# Elastic constant C33 and maximum zone-centre phonon frequency without LO shift across crystals of space group I4mm that contain platinum

The elastic constant C33 and maximum zone-centre phonon frequency without LO shift in this table came from PET-OMat-S calculations run in UPET, one for each of the 8 crystals of space group I4mm that contain platinum.

\begin{tabular}{lrr}
\hline
crystal & C33 (GPa) & max. phonon at Γ, no LO shift (cm⁻¹) \\
\hline
NaPtGe3 & 109 & 205 \\
SrPtSi3 & 170 & 359 \\
CoPtRuSi6 & 199 & 360 \\
CoNiPtSi6 & 201 & 391 \\
FeCoPt & 202 & 244 \\
AlNiPt & 203 & 322 \\
AlCuPt & 216 & 271 \\
FeNiPt & 236 & 236 \\
\hline
\end{tabular}

Here elastic constant C33 did not follow maximum zone-centre phonon frequency without LO shift in either direction in any clear way. The 3 crystals that contain silicon had a mean maximum zone-centre phonon frequency without LO shift of 370 cm⁻¹, compared with 256 cm⁻¹ for the others.